**Calculated surface energy, density of states near the Fermi level and maximum atomic spin moment of films that contain iron**

FLEUR calculations with PBEsol gave the surface energy, density of states near the Fermi level and maximum atomic spin moment of the 13 films that contain iron tabulated below.

```
crystal       crystal structure    film  surface energy (J/m²)  DOS within 0.2 eV of the Fermi level (states/eV per atom)  max. spin moment of an atom (μB)
Fe2Si(001)               I4/mmm  13.2 Å                  3.189                                                       0.92                             2.186
GaFe3(110)                Fm-3m   8.0 Å                  2.260                                                       0.94                             2.501
Fe3Co(110)               P4/mmm   5.9 Å                  2.833                                                       0.87                             2.693
FeNi(101)                P4/mmm  10.1 Å                  2.556                                                       0.89                             2.752
FeCo(010)                  Cmmm   6.0 Å                  2.658                                                       0.87                             2.769
Fe3Pd(111)           Cu3Au type   6.4 Å                  2.203                                                       1.30                             2.807
Fe3Pt(111)           Cu3Au type   4.2 Å                  2.265                                                       1.26                             2.821
FeNi2(001)                 P2/m  18.1 Å                  2.506                                                       0.98                             2.835
Fe2NiPt(110)               Pmmm   6.3 Å                  2.229                                                       0.85                             2.859
Fe3Ni2(0001)               R-3m  12.1 Å                  2.627                                                       1.24                             2.980
FePt(101)                P4/mmm  10.9 Å                  2.122                                                       0.84                             2.993
FeNiPd(010)                Imm2   8.8 Å                  2.479                                                       1.06                             3.038
Fe2PdPt(100)             I4/mmm   7.6 Å                  2.358                                                       0.99                             3.123
```

The maximum atomic spin moment and the density of states near the Fermi level show no clear relation in this table. For Fe3Pd(111) the maximum atomic spin moment is 2.807 μB and the density of states near the Fermi level is 1.30 states/eV per atom. For FeNi2(001) they are 2.835 μB and 0.98 states/eV per atom, so only the density of states near the Fermi level differs clearly.